### Crystals of space group C2/m that contain selenium: density of states near the Fermi level, formation energy and volume per atom

We compute the density of states near the Fermi level, formation energy and volume per atom of 11 crystals of space group C2/m that contain selenium with PBE+D3(BJ), using VASP, and collect the results in the table. The formula alone fixes the mean atomic mass, so the calculations do not affect it.

```
crystal    DOS within 0.2 eV of the Fermi level (states/eV per atom)  formation energy (eV/atom)  mean atomic mass (u)  volume per atom (Å³)
PdPtSe2                                                          0.6                     -0.2180                 114.9                  19.1
TaSe2                                                            0.4                     -0.7976                 113.0                  21.0
HfNbSe4                                                          0.4                     -1.0473                  97.9                  22.2
GaSbTeSe2                                                        0.3                     -0.2355                  95.4                  25.5
Ga2Te2Se                                                         0.3                     -0.1953                  94.7                  26.1
InSbSe3                                                          0.2                     -0.3819                  94.7                  25.6
HgSe3N                                                           0.4                      0.4427                  90.3                  21.5
ZrSn2Se6                                                         0.1                     -0.6471                  89.2                  25.4
ZrSnSe4                                                          0.2                     -0.7935                  87.6                  25.2
TiTaSe2S2                                                        0.4                     -1.1299                  75.1                  19.7
Ti2NbSe6                                                         0.5                     -1.0204                  73.6                  20.6
```

Ga2Te2Se shows the largest volume per atom in the table (26.1 Å³), while PdPtSe2 shows the smallest (19.1 Å³). A higher density of states near the Fermi level tends to go with a smaller volume per atom in this set. One exception involves Ga2Te2Se and ZrSn2Se6. The density of states near the Fermi level of Ga2Te2Se is higher (0.3 states/eV per atom against 0.1 states/eV per atom), but its volume per atom is larger (26.1 Å³ against 25.4 Å³). A similar exception appears for GaSbTeSe2 and ZrSnSe4: the density of states near the Fermi level of GaSbTeSe2 is higher than that of ZrSnSe4 (0.3 states/eV per atom against 0.2 states/eV per atom), but the volume per atom of GaSbTeSe2 is larger (25.5 Å³ against 25.2 Å³).